## Calculated defect formation energy and outward shift of the neighbours for carbon vacancies

The table gives defect formation energy and outward shift of the neighbours of 15 carbon vacancies. These are calculated values, obtained with PBEsol in Quantum ESPRESSO 7.5.

| crystal | crystal structure | defect | defect formation energy (eV) | mean outward shift of neighbours (Å) |
|---|---|---|---|---|
| SnC | wurtzite | C vacancy, cell of 35 atoms | 2.2 | -0.08 |
| ZrTa4C5 | I4/m | C vacancy (next to 4 Ta and 2 Zr), cell of 29 atoms | 0.6 | 0.07 |
| Zr3HfC3N | R3m | C vacancy (site 2 of 3), cell of 31 atoms | 1.5 | 0.07 |
| Si3Ge3C2 | P3m1 | C vacancy (next to 1 Ge and 3 Si), cell of 31 atoms | -2.3 | -0.27 |
| TaC | rock salt | C vacancy, cell of 31 atoms | 0.7 | 0.04 |
| Mg3TeC | Pm-3m | C vacancy, cell of 34 atoms | 1.4 | 0.06 |
| Ti2CO | R-3m | C vacancy, cell of 27 atoms | 2.4 | 0.08 |
| Si5C | I-4m2 | C vacancy, cell of 29 atoms | 1.8 | 0.08 |
| Si3C | P-4m2 | C vacancy, cell of 31 atoms | 1.9 | -0.16 |
| GePbC2 | P-4m2 | C vacancy, cell of 31 atoms | 0.0 | -0.07 |
| HfTi2CN2 | Cm | C vacancy, −1.5% biaxial strain in the (11-20) plane, cell of 23 atoms | 1.3 | 0.06 |
| Ti2InC | P6_3/mmc | C vacancy, cell of 31 atoms | 3.4 | 0.07 |
| Nb3WC4 | Pm-3m | C vacancy (next to 6 Nb), cell of 31 atoms | 0.5 | 0.07 |
| NbC | rock salt | C vacancy, cell of 53 atoms | -1.2 | 0.08 |
| ZrTiCN | R3m | C vacancy, cell of 27 atoms | 1.0 | 0.11 |

There is no clear trend between the defect formation energy and the outward shift of the neighbours here. The C vacancy in ZrTiCN has the largest outward shift of the neighbours in the table, at 0.11 Å. The C vacancy in Si3Ge3C2 has the smallest, at -0.27 Å. The defect energies assume neutral defects. Atoms added or removed come from or go to the pure elements.